For 8 films that contain hydrogen, the minimum direct gap, ionisation energy and electron affinity given below were obtained from PBEsol calculations performed in VASP. Geometries were taken from a prior relaxation with PBE.

| crystal | crystal structure | film | minimum direct gap (eV) | ionisation energy (eV) | electron affinity (eV) |
|---|---|---|---|---|---|
| CaHF(110) | half-Heusler | 7.7 Å | 4.3 | 4.938 | 0.9 |
| Na3HF2(100) | C2/m | 10.0 Å | 3.6 | 4.471 | 0.9 |
| AlHO2(110) | Pnma | 6.9 Å | 3.4 | 5.974 | 2.9 |
| SrCaH4(100) | Pmn2_1 | 9.3 Å | 3.2 | 4.325 | 1.3 |
| SrH2(111) | fluorite | 6.8 Å | 3.1 | 4.297 | 2.4 |
| Li5H2I3(110) | – | 11 Å, H at the surface | 2.8 | 4.125 | 1.3 |
| Rb2KScH6(110) | Fm-3m | 9.7 Å | 2.6 | 4.688 | 2.1 |
| CsH(110) | CsCl type | 21.8 Å | 2.5 | 2.853 | 0.7 |

With 4.3 eV, CaHF(110) shows the largest minimum direct gap of the crystals listed, whereas CsH(110) shows the smallest minimum direct gap, 2.5 eV. Across the table, ionisation energy and minimum direct gap tend to increase together: crystals with a higher ionisation energy mostly have a larger minimum direct gap. The tendency does not hold for Rb2KScH6(110) relative to SrCaH4(100): with 4.688 eV against 4.325 eV, Rb2KScH6(110) has the higher ionisation energy, but its minimum direct gap of 2.6 eV is smaller than that of SrCaH4(100), 3.2 eV.